## Computed densities for crystals of two elements

Below are 15 crystals of two elements with their densities. We computed them with PBE+D3, using ABINIT 10.8.3. The column with mean atomic mass needs no calculation. The formula fixes it.

| crystal | density (g/cm³) | mean atomic mass (u) |
|---|---|---|
| SnSe2 (CdI2 type) | 5.73 | 92.22 |
| TiAu (WC type) | 12.45 | 122.42 |
| PtMo (WC type) | 16.01 | 145.52 |
| LaN (P4/nmm) | 7.11 | 76.46 |
| LiO (P4/mmm) | 2.66 | 11.47 |
| NbRh (P4/mmm) | 10.60 | 97.91 |
| AlRu (CsCl type) | 8.09 | 64.03 |
| ZrB2 (P6/mmm) | 6.20 | 37.61 |
| PtSn (NiAs type) | 12.92 | 156.90 |
| TaRu (P4/mmm) | 15.11 | 141.01 |
| AgAu (P4/mmm) | 14.85 | 152.42 |
| MoS2 (P-3m1) | 5.06 | 53.36 |
| PbO (P4/nmm) | 8.84 | 111.60 |
| PdTe (NiAs type) | 9.01 | 117.01 |
| ZrN (rock salt) | 7.35 | 52.62 |

Of all crystals here, PtMo has the highest density (16.01 g/cm³) and LiO the lowest density (2.66 g/cm³). Crystals with a higher density mostly have a higher mean atomic mass as well. Compare ZrN and SnSe2. ZrN has a higher density (7.35 g/cm³, against 5.73 g/cm³ for SnSe2), but a lower mean atomic mass (52.62 u, against 92.22 u). SnSe2 is less dense than ZrN even with heavier atoms. Each atom takes up 26.7 Å³, against 11.9 Å³ in ZrN. Density is the mean atomic mass over the volume per atom, so the extra room decides it.